# Crystals of space group R32: calculated density, density of states near the Fermi level and lattice parameter a

In this example we consider 7 crystals of space group R32. For each of them the density, density of states near the Fermi level and lattice parameter a were calculated at the revPBE level using SIESTA 5.4.2, and the results are collected in the following table.

| crystal | density (g/cm³) | DOS within 0.2 eV of the Fermi level (states/eV per atom) | a (Å) |
|---|---|---|---|
| TaNb2C3 | 9.50 | 0.840 | 5.3077 |
| Mg2Zn | 3.19 | 0.315 | 5.3036 |
| Ta2WN3 | 15.00 | 0.377 | 5.0914 |
| FeNiO3 | 5.51 | 0.630 | 4.9876 |
| Zn5Pb | 7.55 | 0.251 | 4.7653 |
| Zn5Sn | 6.66 | 0.280 | 4.7077 |
| Zn5Sb | 6.17 | 0.282 | 4.5342 |

When we compare lattice parameter a and density of states near the Fermi level, we find that the two tend to rise together: a larger lattice parameter a mostly goes with a higher density of states near the Fermi level. The trend does not hold for Mg2Zn and FeNiO3. Although the lattice parameter a of Mg2Zn is larger (5.3036 Å compared with 4.9876 Å), its density of states near the Fermi level of 0.315 states/eV per atom is lower than the 0.630 states/eV per atom of FeNiO3. If we separate the 4 crystals that contain zinc from the rest, we find an average density of states near the Fermi level of 0.282 states/eV per atom for this group and 0.616 states/eV per atom for the remaining crystals. Of the crystals in the table, TaNb2C3 has the highest density of states near the Fermi level, 0.840 states/eV per atom, and Zn5Pb has the lowest, 0.251 states/eV per atom. A similar lattice parameter a does not imply a similar density of states near the Fermi level, as TaNb2C3 (5.3077 Å, 0.840 states/eV per atom) and Mg2Zn (5.3036 Å, 0.315 states/eV per atom) show.